## Table of elastic constant C13, elastic constant C44, elastic constant C12 and Young's modulus for crystals that contain zinc

The table below lists the elastic constant C13, elastic constant C44, elastic constant C12 and Young's modulus of 8 crystals that contain zinc, calculated with MACE-MPA-0 in MACE.

\begin{tabular}{lrrrrr}
\hline
crystal & structure & C13 (GPa) & C44 (GPa) & C12 (GPa) & Young's modulus (GPa) \\
\hline
Mg3Zn2O5 & R-3m & 85.8 & 65.18 & 99 & 208 \\
Mg2ZnCoO4 & P4mm & 116.0 & 89.96 & 79 & 196 \\
Sc3Zn2InO8 & R-3m & 95.0 & 55.13 & 110 & 168 \\
Zn2SO & P4/mmm & 56.8 & 45.82 & 50 & 127 \\
ZnInNiBi & P3m1 & 37.9 & 27.52 & 41 & 66 \\
MgZnSe2 & R3m & 30.3 & 17.65 & 37 & 55 \\
ZnAg2SnO4 & P-3m1 & 75.2 & 5.48 & 62 & 52 \\
Zn2TeSe & P-6m2 & 45.7 & 4.16 & 59 & 25 \\
\hline
\end{tabular}

The highest Young's modulus in the table belongs to Mg3Zn2O5 and the lowest Young's modulus to Zn2TeSe. If you compare the Young's modulus and the elastic constant C44 column, you will see that a higher Young's modulus mostly goes with a higher elastic constant C44. Not every pair fits. Take Mg3Zn2O5 (Young's modulus 208 GPa, elastic constant C44 65.18 GPa) and Mg2ZnCoO4 (Young's modulus 196 GPa, elastic constant C44 89.96 GPa): Mg3Zn2O5 has the higher Young's modulus, yet its elastic constant C44 is lower. The 5 crystals that contain oxygen have a mean Young's modulus of 150 GPa, the others one of 49 GPa.